## Computed band gaps for crystals that contain beryllium

Calculated values of band gaps for 11 crystals that contain beryllium are collected in the table. The calculations used LDA in VASP. The crystal structures were relaxed beforehand with another method, r2SCAN. Unlike the other columns, the mean atomic mass comes from the formula, not from the calculations.

| crystal | structure | mean atomic mass (u) | band gap (eV) |
|---|---|---|---|
| BeCdSeS | Pmm2 | 58.1 | 1.367 |
| BeF2 | P3_121 | 15.7 | 8.262 |
| K4BeAsP | R3m | 38.8 | 0.843 |
| ZrBeB | P-6m2 | 37.0 | 0.000 |
| MgBeC4 | Cmmm | 13.6 | 1.987 |
| Be2PbS3 | P-3m1 | 53.6 | 0.000 |
| BeCd4Te3Se2 | Cm | 99.9 | 0.432 |
| BeHg2S3 | Imm2 | 84.4 | 0.411 |
| BeSe | zinc blende | 44.0 | 2.483 |
| MgBe2As2 | P-3m1 | 38.4 | 0.321 |
| BeNi | CsCl type | 33.9 | 0.000 |

Across the table, the band gap and the mean atomic mass vary without a clear connection.